We calculate the density of states near the Fermi level and Fermi velocity of 8 crystals of two elements. We use vdW-DF and run the calculations in SIESTA. The table below shows the results. Before these calculations we relax all structures with PBE. The mean atomic mass is not a calculated result. It follows from the formula alone.

\begin{tabular}{lrrrr}
\hline
crystal & structure & DOS within 0.2 eV of the Fermi level (states/eV per atom) & mean Fermi velocity (×10⁵ m/s) & mean atomic mass (u) \\
\hline
CoSi2 & fluorite & 0.35 & 7.34 & 38 \\
TiCo & CsCl type & 1.06 & 3.10 & 53 \\
MnNi & P4/mmm & 0.74 & 3.42 & 57 \\
FeNi & P4/nmm & 0.86 & 3.13 & 57 \\
FePd3 & Fm-3m & 0.66 & 3.04 & 94 \\
FePd3 & I4/mmm & 0.68 & 3.08 & 94 \\
FePd3 & Cu3Au type & 0.84 & 2.77 & 94 \\
TaW & Cmmm & 0.73 & 6.44 & 182 \\
\hline
\end{tabular}

At the top of the density of states near the Fermi level scale stands TiCo, with 1.06 states/eV per atom. At the bottom stands CoSi2, with 0.35 states/eV per atom. Compare the Fermi velocity with the density of states near the Fermi level. No clear trend links them in this set. Compare TiCo with FePd3 (Fm-3m). The Fermi velocity is almost equal (3.10 ×10⁵ m/s and 3.04 ×10⁵ m/s). The density of states near the Fermi level is not (1.06 states/eV per atom and 0.66 states/eV per atom).